Unnamed-code calculations at the PBE level provide the volume per atom and density listed here for 11 crystals of space group Pm-3m that contain carbon. The column for mean atomic mass is derived from the formula alone.

| crystal | volume per atom (Å³) | density (g/cm³) | mean atomic mass (u) |
|---|---|---|---|
| Si3C2 | 12.50 | 2.88 | 21.66 |
| Mg3ZnC | 17.06 | 2.93 | 30.06 |
| Cs3C5 | 31.96 | 2.98 | 57.35 |
| Ba2C3 | 21.92 | 4.71 | 62.14 |
| Ti4C3 | 11.44 | 4.72 | 32.50 |
| Nb3RuC | 21.18 | 6.14 | 78.36 |
| Nb3C4 | 12.10 | 6.41 | 46.68 |
| TiNi3C | 11.11 | 7.05 | 47.19 |
| AlMo3C | 14.23 | 7.63 | 65.37 |
| Ni3AgC | 11.29 | 8.71 | 59.19 |
| ZnIr3C4 | 10.52 | 13.62 | 86.26 |

Where the density is higher, the volume per atom tends to be smaller. Against the tendency, Ba2C3 has a higher density than Si3C2 (4.71 g/cm³ against 2.88 g/cm³) and still a volume per atom that is larger, 21.92 Å³ against 12.50 Å³.

Ba2C3 takes up more room per atom than Si3C2, yet it is denser. The reason is the mean atomic mass, 62.14 u for Ba2C3 against 21.66 u for Si3C2, since density equals mean atomic mass over volume per atom. The comparison of AlMo3C with Ti4C3 gives one more exception. Here AlMo3C shows the higher density, 7.63 g/cm³ against 4.72 g/cm³, whereas its volume per atom of 14.23 Å³ is larger than the value of 11.44 Å³ for Ti4C3. Heavier atoms explain why AlMo3C is denser than Ti4C3 even with a larger volume per atom. Its mean atomic mass is 65.37 u, compared with 32.50 u for Ti4C3, and density is mean atomic mass divided by volume per atom. For Mg3ZnC, density is 2.93 g/cm³ and volume per atom is 17.06 Å³. For Cs3C5, density is nearly the same at 2.98 g/cm³, while volume per atom is clearly different at 31.96 Å³.